For 13 crystals that contain zinc, the table reports formation energy, mean nearest-neighbour distance and density. All entries come from PET-OMAD-S calculations run in UPET 0.3.1.

| crystal | formation energy (eV/atom) | mean nearest-neighbour distance (Å) | density (g/cm³) |
|---|---|---|---|
| Zn5Se4S (I-4m2) | -0.699 | 2.4071 | 5.16 |
| ZnAl2Se4 (Ama2) | -0.776 | 2.3919 | 4.38 |
| Li2Zn (R3m) | -0.041 | 2.7670 | 2.79 |
| Zn3CuS4 (P-43m) | -0.625 | 2.2728 | 4.32 |
| MgZn2 (P6_3/mmc) | -0.150 | 2.6875 | 5.41 |
| Zn4SeS3 (Pm) | -0.781 | 2.3316 | 4.54 |
| Zn2SnPbSb2As2 (Ama2) | 0.012 | 2.5495 | 6.20 |
| LiZn2InSe4 (I-42m) | -0.750 | 2.4743 | 4.94 |
| Na4Mg3ZnAs4 (I-42m) | -0.570 | 2.7566 | 3.33 |
| ZnHgSe2 (P-4m2) | -0.423 | 2.5027 | 6.94 |
| MgZnHg2Te2Se2 (Pmm2) | -0.445 | 2.6144 | 6.39 |
| Hf3Zn4W3 (Amm2) | 0.106 | 2.5005 | 13.86 |
| Zn2Cd2TeSeS2 (P-42_1m) | -0.576 | 2.4720 | 5.25 |

At 2.7670 Å, the mean nearest-neighbour distance of Li2Zn is the largest listed. Zn3CuS4 sits at the other end with 2.2728 Å. Formation energy and mean nearest-neighbour distance tend to rise together here: where the formation energy is higher, the mean nearest-neighbour distance is usually larger too. Hf3Zn4W3 and Na4Mg3ZnAs4 run against this tendency: Hf3Zn4W3 has the higher formation energy of the two (0.106 eV/atom against -0.570 eV/atom), yet its mean nearest-neighbour distance is smaller (2.5005 Å against 2.7566 Å).